Calculations with r2SCAN-L in VASP 6.6.1 supplied the band gaps shown for the 6 crystals that contain bromine in this table. Before these calculations, each structure was relaxed with r2SCAN. The column of mean atomic masses is derived from the formulas and is independent of the calculations.

| crystal | structure | band gap (eV) | mean atomic mass (u) |
|---|---|---|---|
| GaSnBr5 | Immm | 0.53 | 83.99 |
| RbPbBr3 | Pnma | 3.07 | 106.48 |
| CsRb3Pb4Br12 | Pm | 3.08 | 108.85 |
| CsRbPb2Br6 | Pmn2_1 | 3.09 | 111.22 |
| Cs3RbPb4Br12 | Pm | 3.11 | 113.59 |
| CsPbBr3 | Pnma | 3.12 | 115.96 |

The largest band gap in the set belongs to CsPbBr3 (3.12 eV), and the smallest belongs to GaSnBr5 (0.53 eV). Here the band gap and the mean atomic mass give identical orderings, with no crystal out of place.